Calculated change in volume per atom and distance to the site's neighbours for boron-doped crystals

For 13 boron-doped crystals, the table reports the change in volume per atom and distance to the site's neighbours, computed at the PET-MAD-S 1.6 level in UPET.

```
crystal	crystal structure	defect	change in volume (%)	mean distance to neighbours (Å)
SiGe7	R3	B-doped, cell of 32 atoms	-2.67	2.1525
HfWC	P3m1	B-doped, cell of 27 atoms	0.57	2.2315
Zr2AlC	P6_3/mmc	B-doped, cell of 32 atoms	0.93	2.3431
Nb2C	CdI2 type	B-doped, cell of 27 atoms	0.29	2.2408
TaWC	P3m1	B-doped, cell of 27 atoms	0.31	2.1778
Si2Ge7Sn	R3m	B-doped, cell of 30 atoms	-3.47	2.1524
Si7Ge	Pm	B-doped, cell of 32 atoms	-2.56	2.0926
TaNb2CN2	P3m1	B-doped, cell of 24 atoms	0.92	2.2667
HfTa3C4	Pm-3m	B-doped, cell of 32 atoms	0.54	2.2541
TiC	rock salt	B-doped, cell of 32 atoms	0.64	2.2197
Si3Ge5Sn2	Cm	B-doped, cell of 30 atoms	-2.96	2.1453
Mo2C	Pbcn	B-doped, cell of 24 atoms	0.62	2.1392
HfNbC2	R-3m	B-doped, cell of 28 atoms	0.72	2.2975
```

Crystals with a larger change in volume per atom tend to have a larger distance to the site's neighbours as well, although the relation is not strict. One case that departs from this is B-doped Mo2C, whose change in volume per atom of 0.62 % exceeds the 0.29 % of B-doped Nb2C, while its distance to the site's neighbours of 2.1392 Å is smaller than the 2.2408 Å of B-doped Nb2C.

Of the crystals listed, 4 contain germanium. Their mean change in volume per atom is -2.92 %, against 0.62 % for the remainder. Values of the change in volume per atom lie between -3.47 %, for B-doped Si2Ge7Sn, and 0.93 %, for B-doped Zr2AlC.